## Crystals of three elements: density of states near the Fermi level and maximum atomic spin moment

The table below lists the density of states near the Fermi level and maximum atomic spin moment of 8 crystals of three elements, as calculated with PBEsol in VASP.

```
crystal	structure	DOS within 0.2 eV of the Fermi level (states/eV per atom)	max. spin moment of an atom (μB)
GdScFe4	F-43m	0.989	6.65
AlCo2Mo	Heusler	1.029	1.05
GaFeO3	cubic perovskite	0.375	2.22
CrFeB2	Pmc2_1	0.744	1.42
GdRu2Pb2	I4/mmm	0.917	6.75
Cs2MoBr6	Fm-3m	0.654	1.64
EuZnSn	Immm	1.422	6.56
NaMnH4	Cmmm	0.205	2.84
```

The highest density of states near the Fermi level in the table belongs to EuZnSn (1.422 states/eV per atom), the lowest to NaMnH4 (0.205 states/eV per atom). No consistent relation between the maximum atomic spin moment and the density of states near the Fermi level can be seen in these data.